The following 9 crystals of space group Imma are shown with minimum direct gap and formation energy. The calculations used r2SCAN and were run in GPAW. The mean atomic mass is not a calculated result. It follows from the formula.

| crystal | mean atomic mass (u) | minimum direct gap (eV) | formation energy (eV/atom) |
|---|---|---|---|
| HfSnS4 | 70.91 | 0.773 | -1.12 |
| MgZnSiO4 | 25.97 | 3.998 | -2.56 |
| SnSeS | 76.58 | 0.740 | -0.47 |
| SiGe2 | 57.78 | 0.622 | 0.01 |
| TiSnS4 | 49.14 | 0.300 | -0.96 |
| LiBiI4 | 120.59 | 2.159 | -0.97 |
| LuAlO3 | 49.99 | 5.188 | -3.53 |
| BaPdS2 | 76.97 | 0.810 | -1.23 |
| ZrSnS4 | 56.36 | 0.712 | -1.11 |

Of these crystals, SiGe2 has the highest formation energy, at 0.01 eV/atom. LuAlO3 has the lowest formation energy, at -3.53 eV/atom. In general, the larger the minimum direct gap, the lower the formation energy.

One exception is LiBiI4 against HfSnS4. LiBiI4 has the larger minimum direct gap (2.159 eV against 0.773 eV), but its formation energy is higher: -0.97 eV/atom against -1.12 eV/atom. The series TiSnS4 -0.96 eV/atom, ZrSnS4 -1.11 eV/atom, HfSnS4 -1.12 eV/atom changes one element down a group. The formation energy decreases with every step.